## Table of elastic constant C13, maximum zone-centre phonon frequency without LO shift, elastic constant C33 and elastic constant C44 for crystals that contain vanadium

Here we collect calculated elastic constant C13, maximum zone-centre phonon frequency without LO shift, elastic constant C33 and elastic constant C44 for 17 crystals that contain vanadium. The calculations used PET-OMat-S and were run in UPET 0.3.1.

```
crystal,structure,C13 (GPa),"max. phonon at Γ, no LO shift (cm⁻¹)",C33 (GPa),C44 (GPa)
VCd2BO6,R3,46,1070,148.7,2
VGaGeC,R3m,84,750,176.5,28
Hf2VAlO8,I-4,125,795,303.1,34
Hf2V,P-3m1,86,294,189.8,37
HfVSiC,R3m,126,624,263.4,38
V8Pt,I4/mmm,151,320,260.4,51
VSiC2,R3m,111,754,380.1,52
Sc2V2CoCu,P4/mmm,93,239,151.0,60
Ta2VP3,P-6,104,409,257.5,62
Ta3VN2,P3m1,194,565,396.5,77
TaVCN,P4/mmm,121,606,673.1,134
ZrNb4VN6,P3m1,212,551,353.5,137
Zr2Ta2VN5,P-6m2,141,602,675.4,142
TiVCrN3,P3m1,174,586,361.1,161
VIr6Re,P-6m2,197,241,723.3,170
HfTi4V2N7,R3m,183,583,428.2,175
VWB4,P-6m2,169,947,593.2,220
```

Crystals with a higher elastic constant C33 mostly have a higher elastic constant C44 as well, though this is a tendency and not a strict rule. Hf2VAlO8 and Sc2V2CoCu go against this trend. Hf2VAlO8 has the higher elastic constant C33 of the two (303.1 GPa against 151.0 GPa), yet its elastic constant C44 (34 GPa) is lower than that of Sc2V2CoCu (60 GPa). TaVCN and TiVCrN3 do not follow the tendency either. Although the elastic constant C33 of TaVCN is higher (673.1 GPa versus 361.1 GPa), TaVCN has an elastic constant C44 that is lower than that of TiVCrN3, 134 GPa versus 161 GPa. The elastic constant C44 ranges from 2 GPa for VCd2BO6 to 220 GPa for VWB4. If we separate out the 6 crystals that contain nitrogen, their mean elastic constant C44 comes to 138 GPa, against 69 GPa for the rest.